Crystals of three elements, density, maximum zone-centre phonon frequency without LO shift and volume per atom

Computed with r2SCAN (unnamed code): density, maximum zone-centre phonon frequency without LO shift and volume per atom for 7 crystals of three elements. Mean atomic mass comes straight from the formula, not from the calculations.

| crystal | density (g/cm³) | mean atomic mass (u) | max. phonon at Γ, no LO shift (cm⁻¹) | volume per atom (Å³) |
|---|---|---|---|---|
| IrWGe2 (Heusler) | 14.849 | 130.3 | 206 | 14.57 |
| Au2GeP2 (Cmcm) | 8.831 | 105.7 | 564 | 19.88 |
| HfPbO3 (R3m) | 10.005 | 86.7 | 572 | 14.40 |
| MgHg3O4 (P3m1) | 9.028 | 86.3 | 599 | 15.87 |
| MoPb2O5 (C2/m) | 7.006 | 73.8 | 912 | 17.49 |
| Ga3SbN2 (Cmc2_1) | 6.357 | 59.8 | 581 | 15.63 |
| Ca3Ta2O8 (R-3m) | 5.391 | 46.9 | 923 | 14.46 |

A higher density usually goes with a higher mean atomic mass. HfPbO3 breaks the pattern relative to Au2GeP2, with a higher density (10.005 g/cm³ vs 8.831 g/cm³) but a lower mean atomic mass (86.7 u vs 105.7 u).

Au2GeP2 has heavier atoms than HfPbO3 but is still less dense. Its atoms take up more room, 19.88 Å³ against 14.40 Å³, and with density being mean atomic mass over volume per atom, that settles it. At 14.849 g/cm³, the density of IrWGe2 is the highest here. The density of Ca3Ta2O8, 5.391 g/cm³, is the lowest.